Crystals of space group R-3m: density, volume per atom, formation energy and density of states near the Fermi level

This table gives the density, volume per atom, formation energy and density of states near the Fermi level of 15 crystals of space group R-3m. The values come from PBE calculations run in GPAW 26.7.0.

| crystal | density (g/cm³) | volume per atom (Å³) | formation energy (eV/atom) | DOS within 0.2 eV of the Fermi level (states/eV per atom) |
|---|---|---|---|---|
| MnFe4Ni2 | 8.1 | 11.616 | 0.111 | 1.57 |
| NiPt | 15.5 | 13.571 | -0.045 | 1.45 |
| FeCo | 8.3 | 11.497 | 0.058 | 1.09 |
| Y2C | 4.6 | 22.916 | -0.363 | 0.91 |
| NbMo | 9.1 | 17.282 | 0.256 | 0.91 |
| La2Al3Fe | 5.4 | 21.382 | -0.326 | 0.86 |
| Y4MgScIr2 | 7.4 | 22.774 | -0.343 | 0.80 |
| Ti4AlW2Sn | 8.8 | 16.632 | -0.204 | 0.49 |
| GaInTe2 | 6.5 | 28.240 | -0.259 | 0.46 |
| Zn4GaCdOs2 | 11.5 | 14.938 | 0.327 | 0.39 |
| AlAgTe2 | 6.5 | 24.958 | -0.213 | 0.35 |
| TaNbC2 | 11.0 | 11.219 | -0.651 | 0.34 |
| Li4InCuSn2 | 5.2 | 17.857 | -0.245 | 0.33 |
| Li4InAgSn2 | 5.4 | 18.648 | -0.315 | 0.33 |
| Li4Mg2SnPb | 4.3 | 19.215 | -0.304 | 0.23 |

The volume per atom mostly falls as the density rises. Crystals with a higher density usually show a smaller volume per atom. GaInTe2 and Li4Mg2SnPb form an exception. The density of GaInTe2 is 6.5 g/cm³, against 4.3 g/cm³ for Li4Mg2SnPb. The volume per atom of GaInTe2 is 28.240 Å³, which is larger than the 19.215 Å³ of Li4Mg2SnPb. Density is mean atomic mass over volume per atom. GaInTe2 has more volume per atom than Li4Mg2SnPb. Its mean atomic mass is higher, at 109.9 u against 50.3 u. This outweighs the volume, so GaInTe2 is denser. The volume per atom ranges from 11.219 Å³ for TaNbC2 to 28.240 Å³ for GaInTe2.